**Calculated density and volume per atom of crystals that contain platinum**

The table lists 9 crystals that contain platinum with their density and volume per atom, calculated with PBE in VASP 6.6.1. Values of mean atomic mass follow directly from the chemical formula.

| crystal | density (g/cm³) | mean atomic mass (u) | volume per atom (Å³) |
|---|---|---|---|
| FePt (WC type) | 14.8 | 125.46 | 14.07 |
| Be2Pt (I4/mcm) | 8.9 | 71.03 | 13.20 |
| Al4Pt (Pm-3m) | 4.6 | 60.60 | 21.87 |
| AgPtTe2 (I-4m2) | 8.8 | 139.54 | 26.19 |
| PtGe3 (R-3m) | 9.4 | 103.24 | 18.30 |
| PdPt2 (fluorite) | 15.1 | 165.53 | 18.26 |
| GaPt2F (P6/mmm) | 12.8 | 119.72 | 15.52 |
| MgPtS3 (Pm) | 4.4 | 63.11 | 23.69 |
| RbPtH6 (P6/mmm) | 2.5 | 35.82 | 24.18 |

Crystals with a larger volume per atom mostly have a lower density. PdPt2 and Be2Pt run against this. PdPt2 has the larger volume per atom (18.26 Å³ against 13.20 Å³), but its density, 15.1 g/cm³, is higher than the 8.9 g/cm³ of Be2Pt. The mean atomic mass of PdPt2 is 165.53 u, that of Be2Pt is 71.03 u. Since density is this mass divided by the volume per atom, the heavier atoms of PdPt2 make it the denser crystal, although its volume per atom is larger. The largest volume per atom in the table is found for AgPtTe2 (26.19 Å³), the smallest for Be2Pt (13.20 Å³). The volume per atom of PtGe3 (18.30 Å³) is close to that of PdPt2 (18.26 Å³). Their densities, 9.4 g/cm³ and 15.1 g/cm³, differ clearly.